# Table of formation energy, mean nearest-neighbour distance and density for crystals of three elements

The table lists formation energy, mean nearest-neighbour distance and density for 10 crystals of three elements, calculated at the PBEsol level with Quantum ESPRESSO 7.5.

```json
[
  {"crystal": "BaSr3Te4", "structure": "Pm-3m", "formation energy (eV/atom)": -1.73, "mean nearest-neighbour distance (Å)": 3.3527, "density (g/cm³)": 5.02},
  {"crystal": "Y2In3Cd3", "structure": "P-6m2", "formation energy (eV/atom)": -0.11, "mean nearest-neighbour distance (Å)": 2.9809, "density (g/cm³)": 6.93},
  {"crystal": "YZnPt", "structure": "I4mm", "formation energy (eV/atom)": -0.75, "mean nearest-neighbour distance (Å)": 2.7928, "density (g/cm³)": 10.43},
  {"crystal": "KIn9Ni2", "structure": "P6/mmm", "formation energy (eV/atom)": -0.15, "mean nearest-neighbour distance (Å)": 2.7881, "density (g/cm³)": 7.03},
  {"crystal": "MgAuPd6", "structure": "P4/mmm", "formation energy (eV/atom)": -0.26, "mean nearest-neighbour distance (Å)": 2.7584, "density (g/cm³)": 11.87},
  {"crystal": "NiPt6Si", "structure": "P4/mmm", "formation energy (eV/atom)": -0.20, "mean nearest-neighbour distance (Å)": 2.7051, "density (g/cm³)": 18.47},
  {"crystal": "Sc6AlN7", "structure": "R-3m", "formation energy (eV/atom)": -1.97, "mean nearest-neighbour distance (Å)": 2.1997, "density (g/cm³)": 4.36},
  {"crystal": "In2Cd3O6", "structure": "R3m", "formation energy (eV/atom)": -1.27, "mean nearest-neighbour distance (Å)": 2.1574, "density (g/cm³)": 6.74},
  {"crystal": "Ti2CN", "structure": "Cm", "formation energy (eV/atom)": -1.47, "mean nearest-neighbour distance (Å)": 2.1104, "density (g/cm³)": 5.27},
  {"crystal": "Ta3CN2", "structure": "Imm2", "formation energy (eV/atom)": -1.03, "mean nearest-neighbour distance (Å)": 2.0828, "density (g/cm³)": 14.11}
]
```

The densities span 4.36 g/cm³ (Sc6AlN7) to 18.47 g/cm³ (NiPt6Si). A higher density generally goes with a higher formation energy across these crystals. Compare Ta3CN2 with Y2In3Cd3: the density is 14.11 g/cm³ against 6.93 g/cm³, while the formation energy is -1.03 eV/atom against -0.11 eV/atom, so the formation energy of Ta3CN2 is lower despite its higher density. MgAuPd6 is also an exception: its density of 11.87 g/cm³ is higher than the 7.03 g/cm³ of KIn9Ni2, yet its formation energy of -0.26 eV/atom is lower than that of KIn9Ni2 (-0.15 eV/atom).